# Formation energy, mean nearest-neighbour distance, band gap and density of crystals of three elements

Below are 7 crystals of three elements. For each, the table gives formation energy, mean nearest-neighbour distance, band gap and density, calculated with BLYP in SIESTA 5.4.2.

```
crystal   structure  formation energy (eV/atom)  mean nearest-neighbour distance (Å)  band gap (eV)  density (g/cm³)
TiMn4Al8     I4/mmm                     -0.3048                                 2.57           0.00            4.245
HfMn4Al8     I4/mmm                     -0.3352                                 2.58           0.00            5.343
ZrMn4Al8     I4/mmm                     -0.3606                                 2.59           0.00            4.554
Cd4TeSe3      P-43m                     -0.6427                                 2.75           0.33            5.218
IrRu3O8        C2/m                     -1.2907                                 1.98           0.00            7.755
Sc4AlN5        R-3m                     -2.0169                                 2.23           0.33            4.083
SrLa2O4        Cmcm                     -3.4972                                 2.46           2.86            5.529
```

Formation energy and band gap tend to move in opposite directions. Where the formation energy is higher, the band gap is mostly smaller. One exception is Cd4TeSe3 compared with IrRu3O8. The formation energy of Cd4TeSe3 is higher (-0.6427 eV/atom against -1.2907 eV/atom). Its band gap, 0.33 eV, is still larger than the 0.00 eV of IrRu3O8. Replace one element by the next one down its group: TiMn4Al8 -0.3048 eV/atom, ZrMn4Al8 -0.3606 eV/atom, HfMn4Al8 -0.3352 eV/atom. The formation energy follows no single direction. Of all the crystals here, TiMn4Al8 has the highest formation energy. Its value is -0.3048 eV/atom. The lowest formation energy is that of SrLa2O4, -3.4972 eV/atom.